Aluminium-doped crystals: maximum gap near the Fermi level, maximum atomic spin moment and substitution energy

For 8 aluminium-doped crystals I calculated the maximum gap near the Fermi level, maximum atomic spin moment and substitution energy with PBEsol, running the calculations in VASP. The table lists the results.

```
crystal    crystal structure                                                               defect  max. gap near the Fermi level (eV)  max. spin moment of an atom (μB)  substitution energy (eV)
CsGeBr3                  R3m                                           Al-doped, cell of 35 atoms                                1.24                             0.112                     -0.43
K2HgO2                I4/mmm                                           Al-doped, cell of 25 atoms                                0.97                             0.076                     -2.17
Ni2SiO4               spinel                                           Al-doped, cell of 28 atoms                                0.55                             1.510                      0.32
TiO2                I4_1/amd  Al-doped, +2.4% biaxial strain in the (001) plane, cell of 24 atoms                                3.22                             0.109                      3.18
ZnCdSiO4          I2_12_12_1                                           Al-doped, cell of 28 atoms                                1.98                             0.141                      2.51
HfGe5N8                  I-4                                           Al-doped, cell of 28 atoms                                1.84                             0.062                     -1.38
Mg2TiGeO6                 R3                                           Al-doped, cell of 40 atoms                                3.32                             0.093                      2.88
MnNiHO3               Cmc2_1                                           Al-doped, cell of 24 atoms                                0.72                             3.495                     -3.17
```

Crystals with a higher substitution energy mostly have a larger maximum gap near the Fermi level as well. Al-doped Ni2SiO4 has a higher substitution energy than Al-doped K2HgO2 (0.32 eV against -2.17 eV), yet its maximum gap near the Fermi level is smaller (0.55 eV against 0.97 eV).

Defect energies in this data set refer to neutral defects, with atoms exchanged with the pure elements.